Calculated work function, layer spacing, mean nearest-neighbour distance and density of states near the Fermi level for sheets that contain titanium

For 8 sheets that contain titanium, work function, layer spacing, mean nearest-neighbour distance and density of states near the Fermi level were calculated with LDA using CP2K. The results are tabulated below.

| crystal | form | work function (eV) | layer spacing (Å) | mean nearest-neighbour distance (Å) | DOS within 0.2 eV of the Fermi level (states/eV per atom) |
|---|---|---|---|---|---|
| TiS2 | 4 layers | 5.94 | 5.46 | 2.382 | 0.2 |
| TiMoS4 | 2 layers | 6.28 | 5.76 | 2.380 | 0.6 |
| TiSe2 | 5 layers | 5.46 | 5.87 | 2.515 | 0.3 |
| TiSnSe4 | 2 layers | 5.83 | 5.94 | 2.557 | 0.2 |
| Ti2Te2C | 2 layers | 4.63 | 6.44 | 2.346 | 1.0 |
| TiTe2 | 3 layers | 5.12 | 6.48 | 2.728 | 0.5 |
| TiTeSe | turned 180°, Se over Te | 5.07 | 6.90 | 2.580 | 0.4 |
| ZrTiBr2 | parallel, Br over Br | 4.33 | 9.62 | 2.652 | 0.6 |

The largest mean nearest-neighbour distance is found for TiTe2 and the smallest mean nearest-neighbour distance for Ti2Te2C, at 2.728 Å and 2.346 Å. A larger mean nearest-neighbour distance generally goes with a larger layer spacing in this set. An exception: the mean nearest-neighbour distance of TiS2 is larger than that of Ti2Te2C (2.382 Å against 2.346 Å), whereas its layer spacing is smaller (5.46 Å against 6.44 Å).